Crystals of space group P6_3/mmc that contain phosphorus: volume per atom, formation energy and density

Calculations with PET-OMat-S in UPET give the volume per atom, formation energy and density shown here. The set holds 13 crystals of space group P6_3/mmc that contain phosphorus. The formula fixes the mean atomic mass. It is not an output of the calculations.

| crystal | volume per atom (Å³) | mean atomic mass (u) | formation energy (eV/atom) | density (g/cm³) |
|---|---|---|---|---|
| CdCuP | 17.35 | 69.0 | 0.035 | 6.6 |
| SrCuP | 20.96 | 60.7 | -0.831 | 4.8 |
| AlP | 19.85 | 29.0 | -0.357 | 2.4 |
| NiMoP2 | 13.54 | 54.1 | -0.574 | 6.6 |
| K3P | 36.26 | 37.1 | -0.227 | 1.7 |
| CaCuP | 18.50 | 44.9 | -0.877 | 4.0 |
| SnP | 26.40 | 74.8 | 0.048 | 4.7 |
| V2PC | 11.16 | 36.2 | -0.710 | 5.4 |
| WP | 18.04 | 107.4 | 0.282 | 9.9 |
| Na3P | 23.64 | 25.0 | -0.351 | 1.8 |
| HfP | 18.04 | 104.7 | -1.307 | 9.6 |
| Nb2PC | 13.84 | 57.2 | -0.763 | 6.9 |
| Nb2PN | 13.63 | 57.7 | -0.878 | 7.0 |

Volume per atom and density tend to move in opposite directions. Where the volume per atom is larger, the density is mostly lower. Take WP and V2PC. WP has the larger volume per atom, 18.04 Å³ against 11.16 Å³. But its density is higher, 9.9 g/cm³ against 5.4 g/cm³.

Of the two, WP has the larger volume per atom. Still, it is the denser one. Its atoms are heavier on average: 107.4 u against 36.2 u for V2PC. Density is mean atomic mass over volume per atom, so this explains it. K3P has the largest volume per atom in the table, at 36.26 Å³. V2PC has the smallest volume per atom, at 11.16 Å³.